The following table gives calculated values for 13 crystals of three elements. The Young's modulus, Poisson's ratio, minimum optical phonon frequency and formation energy were computed with HSE06, and all runs were performed with the unnamed plane-wave code.

```
crystal          structure  Young's modulus (GPa)  Poisson's ratio  min. optical phonon at Γ (cm⁻¹)  formation energy (eV/atom)
TaW2Mo             Heusler                    324             0.31                           174.97                       -0.07
TaMo2N3                R32                    533             0.27                           167.11                       -0.60
AlCo2Ge2             P-3m1                    190             0.30                           158.00                       -0.10
AlCu2Mo             P4/mmm                    221             0.29                           151.53                        0.03
Sc3CuO               Pm-3m                    195             0.20                           116.68                       -1.32
Al4GaCo5            P4/mmm                    352             0.21                           105.21                       -0.38
NbAl5Co4            P4/mmm                    325             0.22                           102.53                       -0.44
TaNbGe              I4/mmm                    168             0.35                            95.49                       -0.42
Al5InAs6              C222                    104             0.26                            72.86                       -0.58
Y3Zn2Pd             P4/mmm                     91             0.28                            71.29                       -0.62
BaAsF                 Cmcm                     64             0.27                            69.60                       -2.46
Mg2Sc6C              Fm-3m                    103             0.23                            42.79                       -0.27
SrPbO3    cubic perovskite                    181             0.27                           -92.24                       -1.59
```

The table shows a tendency for minimum optical phonon frequency and Young's modulus to increase together, though not without exceptions. This does not hold for AlCo2Ge2 and NbAl5Co4. The minimum optical phonon frequency is 158.00 cm⁻¹ for AlCo2Ge2 and 102.53 cm⁻¹ for NbAl5Co4, while the Young's modulus is 190 GPa and 325 GPa, so the Young's modulus of AlCo2Ge2 is lower. Another exception concerns Y3Zn2Pd and SrPbO3. With a minimum optical phonon frequency of 71.29 cm⁻¹, Y3Zn2Pd exceeds SrPbO3 (-92.24 cm⁻¹) in this respect, but its Young's modulus (91 GPa) is lower than that of SrPbO3 (181 GPa). The Young's modulus ranges from 64 GPa for BaAsF to 533 GPa for TaMo2N3. Any negative entry in the table of phonon frequencies should be read as an imaginary frequency. Such a value indicates that the structure, as given, is not stable.